### Crystals of space group P31m: density, lattice parameter c and band gap

For each of 8 crystals of space group P31m, the table gives density, lattice parameter c and band gap. These are PBE results obtained with CP2K.

```
crystal       density (g/cm³)   c (Å)  band gap (eV)
Si5SnC6                   4.0  5.2054          2.647
TiSi5C6                   3.3  5.0721          1.788
B6AsP2N3                  3.7  4.9246          0.586
Si6Ge5Sn                  3.9  6.6184          0.241
Zr3Hf2NbC3N3              9.1  5.5218          0.000
PtPb2                    12.6  6.2299          0.000
PtBi2                    12.3  6.3631          0.000
Zr3HfNb2C3N3              8.2  5.5019          0.000
```

Density and band gap tend to move in opposite directions: where density is higher, band gap is mostly smaller. Compare Si5SnC6 and B6AsP2N3: density 4.0 g/cm³ against 3.7 g/cm³, band gap 2.647 eV against 0.586 eV. Here the higher density comes with a band gap that is larger. The 3 crystals that contain silicon have a mean band gap of 1.559 eV, the others one of 0.117 eV.

As is usual for PBE, the band gaps here are likely smaller than measured ones. Calculations of this kind do not determine which crystals can be made. Some of those listed exist only on paper.